Formation energy and volume per atom of crystals that contain titanium, a worked exercise

Consider the following 15 crystals that contain titanium. Their formation energy and volume per atom were calculated using SevenNet at the SevenNet-l3i5 level, and the results are given in the table.

| crystal | formation energy (eV/atom) | volume per atom (Å³) |
|---|---|---|
| HfTiO4 (I4_1/a) | −3.265 | 10.79 |
| Zr3TiO8 (P-43m) | −3.239 | 11.30 |
| CaTiO3 (cubic perovskite) | −3.083 | 11.76 |
| MgTi2O5 (Cmcm) | −3.003 | 11.69 |
| La2TiInO6 (R-3) | −2.818 | 13.49 |
| SrTiAl2O6 (R32) | −2.792 | 10.29 |
| MgTiO3 (cubic perovskite) | −2.509 | 11.34 |
| TiTl3F6 (Fm-3m) | −2.440 | 20.20 |
| Ti2S2O (P-6m2) | −1.861 | 15.71 |
| TiSn2O6 (C222) | −1.855 | 22.59 |
| TiCoSi (Pnma) | −0.880 | 12.95 |
| TiVSiC (R3m) | −0.731 | 12.16 |
| Ti3Sb (Pm-3n) | −0.461 | 17.77 |
| HfTiW2Si4 (Pmm2) | −0.308 | 15.74 |
| TiIn2 (P4/mmm) | −0.062 | 24.55 |

As a general tendency, where the volume per atom is larger, the formation energy is higher too. This does not hold for every pair. Although the volume per atom of TiTl3F6 (20.20 Å³) is larger than that of TiVSiC (12.16 Å³), the formation energy of TiTl3F6 is lower: −2.440 eV/atom against −0.731 eV/atom. Comparing CaTiO3 with SrTiAl2O6 gives another exception. Although CaTiO3 has the larger volume per atom, at 11.76 Å³ against 10.29 Å³, its formation energy of −3.083 eV/atom is lower than the −2.792 eV/atom found for SrTiAl2O6. At one end of the range of formation energies stands TiIn2, with −0.062 eV/atom. At the other end is HfTiO4, with −3.265 eV/atom. Ti2S2O and HfTiW2Si4 have almost the same volume per atom, 15.71 Å³ and 15.74 Å³, but clearly different formation energies: −1.861 eV/atom and −0.308 eV/atom.